Table of ionisation energy, electron affinity and minimum direct gap for sheets that contain bismuth

Here are 8 sheets that contain bismuth. The columns show ionisation energy, electron affinity and minimum direct gap. These are calculated values. The method is HSE06@PBE, and the program is GPAW. The crystal structures were relaxed beforehand with PBEsol.

```
crystal   ionisation energy (eV)  electron affinity (eV)  minimum direct gap (eV)
CdBiClO2                     7.7                   3.402                      4.4
BiBr3                        7.7                   3.887                      4.0
BiSbI6                       6.5                   3.606                      3.1
SrBiO2F                      5.3                   3.208                      2.1
BiAsS3                       6.2                   4.192                      2.1
SrBiS2F                      5.3                   4.154                      1.2
SrBiSe2F                     5.3                   4.337                      1.0
SrBiTe2F                     5.3                   4.397                      0.9
```

There is an inverse trend here. Where the minimum direct gap is larger, the electron affinity is mostly smaller. Not every pair fits. BiBr3 has the larger minimum direct gap, 4.0 eV compared with 2.1 eV for SrBiO2F. Its electron affinity, 3.887 eV, is larger than the 3.208 eV of SrBiO2F. Among these crystals, SrBiTe2F has the largest electron affinity. SrBiO2F has the smallest one.